This table holds maximum gap near the Fermi level, distance to the site's neighbours and substitution energy of 11 phosphorus-doped crystals. Each value is a rev-vdW-DF2 result from VASP.

| crystal | crystal structure | defect | max. gap near the Fermi level (eV) | mean distance to neighbours (Å) | substitution energy (eV) |
|---|---|---|---|---|---|
| W2Se3S | P3m1 | P-doped, cell of 24 atoms | 0.71 | 2.44 | 1.07 |
| GeS | Pnma | P-doped, cell of 32 atoms | 0.91 | 2.44 | 1.67 |
| GeBi2Sb2Te7 | P-3m1 | P-doped, cell of 36 atoms | 0.38 | 2.82 | 0.95 |
| Sb2Se3 | Pnma | P-doped, cell of 40 atoms | 0.67 | 2.63 | 1.37 |
| WSeS | P-3m1 | P-doped, cell of 24 atoms | 0.68 | 2.43 | 1.10 |
| Ge2As2Te5 | P-3m1 | P-doped, cell of 36 atoms | 0.22 | 2.89 | 1.08 |
| W2TeS3 | P3m1 | P-doped, cell of 24 atoms | 0.29 | 2.45 | 1.51 |
| AlClO | Pmmn | P-doped, cell of 24 atoms | 3.05 | 2.40 | 8.99 |
| HfS2 | CdI2 type | P-doped, cell of 27 atoms | 0.58 | 2.56 | 2.74 |
| BiSbTeSe2 | Cm | P-doped, cell of 30 atoms | 0.29 | 2.73 | 1.33 |
| WMoTe2Se2 | P-6m2 | P-doped, cell of 24 atoms | 0.23 | 2.44 | 0.98 |

P-doped AlClO has the largest maximum gap near the Fermi level in the table, 3.05 eV. P-doped Ge2As2Te5 has the smallest, 0.22 eV. Crystals with a larger distance to the site's neighbours mostly have a smaller maximum gap near the Fermi level. The tendency does not always hold. For P-doped Sb2Se3, the distance to the site's neighbours is larger than for P-doped WMoTe2Se2 (2.63 Å against 2.44 Å), and still its maximum gap near the Fermi level is larger (0.67 eV against 0.23 eV). Each defect is neutral, and its energy counts atoms exchanged with the pure elements.